### Results for crystals of three elements: band gaps

Below are the calculated band gaps of 15 crystals of three elements. The calculations used LAK as implemented in VASP 6.6.1. Structural relaxation was carried out in advance with r2SCAN+D3(BJ), and the values were calculated for those structures. The mean atomic mass in the table comes from the formula of each crystal rather than from the calculations.

| crystal | structure | band gap (eV) | mean atomic mass (u) |
|---|---|---|---|
| AlB3P4 | C2/m | 0.000 | 22.9 |
| TiSn2S6 | P-31m | 0.615 | 53.1 |
| ZnSn3O4 | Pmm2 | 0.569 | 60.7 |
| Mo2SeS3 | Imm2 | 0.846 | 61.2 |
| Nb2WS6 | P-6m2 | 0.000 | 62.4 |
| HfSnS4 | P2/m | 0.679 | 70.9 |
| SrPbCl4 | P4/nmm | 3.876 | 72.8 |
| SnSeS | P6_3mc | 1.334 | 76.6 |
| W2SeS3 | Imm2 | 1.066 | 90.5 |
| WSeS | R3m | 1.148 | 98.3 |
| Pt2Se3S | P2_1/m | 0.209 | 109.9 |
| ZrGeTe4 | Cmc2_1 | 0.508 | 112.4 |
| MoTe4Br | P-1 | 1.018 | 114.4 |
| Sb2Te2Se | P-1 | 0.332 | 115.5 |
| HfPtTe4 | P2/m | 0.000 | 147.3 |

The mean atomic mass and the band gap vary largely independently of one another across the table.